### Maximum atomic spin moment and gap between filled and empty levels for a set of point defects in crystals that contain nitrogen

This table covers 10 point defects in crystals that contain nitrogen. For each, it gives the maximum atomic spin moment and gap between filled and empty levels, calculated with vdW-DF-cx in SIESTA. Before these calculations, all structures had been relaxed with PBEsol.

| crystal | crystal structure | defect | max. spin moment of an atom (μB) | gap between filled and empty levels (eV) |
|---|---|---|---|---|
| NaLi3H8N4 | I-4 | H vacancy (site 2 of 2), cell of 31 atoms | 0.75 | 0.565 |
| SiGeSnN4 | Pm | 6.25% C | 0.57 | 0.672 |
| GaN | wurtzite | Ga vacancy, cell of 35 atoms | 0.56 | 0.031 |
| Ge3Sn3N8 | R3 | C-doped, cell of 28 atoms | 0.54 | 0.391 |
| Si3N4 | P6_3/m | C-doped, cell of 28 atoms | 0.52 | 0.141 |
| AlN | wurtzite | 5.56% C, −0.5% biaxial strain in the (0001) plane | 0.51 | 0.000 |
| ScAl2GaN4 | Pm | C-doped, +3% biaxial strain in the (010) plane, cell of 32 atoms | 0.49 | 0.543 |
| Al3NO3 | R-3m | N vacancy, cell of 55 atoms | 0.36 | 0.216 |
| Ge2SnN4 | Imma | 6.25% C | 0.34 | 0.000 |
| KLiSnN2 | P-4m2 | Ga-doped, cell of 30 atoms | 0.15 | 0.000 |

Compare SiGeSnN4 with 6.25% C and the Ga vacancy in GaN. Their maximum atomic spin moments, 0.57 μB and 0.56 μB, are almost equal. Their gaps between filled and empty levels, 0.672 eV and 0.031 eV, are clearly different. The gap between filled and empty levels largely follows the maximum atomic spin moment. Crystals with a larger maximum atomic spin moment mostly show a larger gap between filled and empty levels. The Ga vacancy in GaN and C-doped ScAl2GaN4 go against this trend. The maximum atomic spin moment of the Ga vacancy in GaN is larger (0.56 μB against 0.49 μB). Yet its gap between filled and empty levels is smaller: 0.031 eV against 0.543 eV.